Using SevenNet-l3i5 as implemented in SevenNet 0.13.0, the transverse speed of sound and Young's modulus of 9 crystals of space group Pm were calculated. The results are shown below.

```
crystal        transverse speed of sound (km/s)  Young's modulus (GPa)
TiTaNbC3                                    4.5                  448.0
MnCoNi2B4                                   3.6                  247.2
Ti4Ni4Si3Ge                                 3.3                  170.3
AlIn3N4                                     3.2                  159.0
TiV3Co2Pd2Si4                               3.0                  167.7
Ti4W3MoSi8                                  3.0                  180.4
Co3NiCu4                                    2.8                  183.3
ZrNb2Pb3O9                                  2.5                  129.2
Rb2Cd8As5P                                  1.6                   35.0
```

In general, the Young's modulus tends to be higher where the transverse speed of sound is higher, though not in every case. AlIn3N4 goes against this trend. Its transverse speed of sound is higher than that of Co3NiCu4, 3.2 km/s against 2.8 km/s. Yet its Young's modulus is lower, 159.0 GPa against 183.3 GPa. The Young's modulus ranges from 35.0 GPa for Rb2Cd8As5P to 448.0 GPa for TiTaNbC3.